**Density, formation energy and mean nearest-neighbour distance for crystals of space group Amm2**

Calculated values of density, formation energy and mean nearest-neighbour distance are reported here for 12 crystals of space group Amm2. They were obtained with UPET at the PET-OMat-S level. The mean atomic mass listed in the table is not a calculated quantity but follows directly from the chemical formula.

\begin{tabular}{lrrrr}
\hline
crystal & mean atomic mass (u) & density (g/cm³) & formation energy (eV/atom) & mean nearest-neighbour distance (Å) \\
\hline
FeCoB2 & 34.10 & 7.206 & -0.3617 & 1.968 \\
Ta2CS & 101.49 & 11.591 & -0.2663 & 2.195 \\
TaW2CN2 & 98.11 & 15.270 & -0.4456 & 2.199 \\
Mn2Fe5Co & 56.00 & 8.210 & 0.0499 & 2.444 \\
VSi & 39.51 & 4.981 & -0.3447 & 2.537 \\
HfTiSi4 & 56.45 & 6.084 & -0.5489 & 2.541 \\
Ni5IrWMo & 95.68 & 12.784 & -0.1013 & 2.542 \\
La2NiPdSi4 & 69.41 & 6.020 & -0.6924 & 2.573 \\
Zn4AlGa7 & 64.71 & 5.685 & 0.0269 & 2.629 \\
TiAl4Mo & 41.96 & 4.485 & -0.2992 & 2.677 \\
Ca2GaSn & 67.15 & 3.877 & -0.5763 & 3.012 \\
Mg14GaW & 37.11 & 2.942 & 0.1264 & 3.013 \\
\hline
\end{tabular}

The density and the mean nearest-neighbour distance are inversely correlated in this set: a higher density is mostly accompanied by a smaller mean nearest-neighbour distance. A comparison of Ni5IrWMo and FeCoB2 runs against this tendency. Ni5IrWMo has the higher density of the two (12.784 g/cm³ against 7.206 g/cm³), while its mean nearest-neighbour distance (2.542 Å) is larger than that of FeCoB2 (1.968 Å). Another such case involves La2NiPdSi4 and VSi. Here La2NiPdSi4 has the higher density (6.020 g/cm³ versus 4.981 g/cm³), whereas its mean nearest-neighbour distance (2.573 Å) is larger than that of VSi (2.537 Å). Mg14GaW shows the largest mean nearest-neighbour distance of all entries, 3.013 Å. At the other end of the range lies FeCoB2, with 1.968 Å.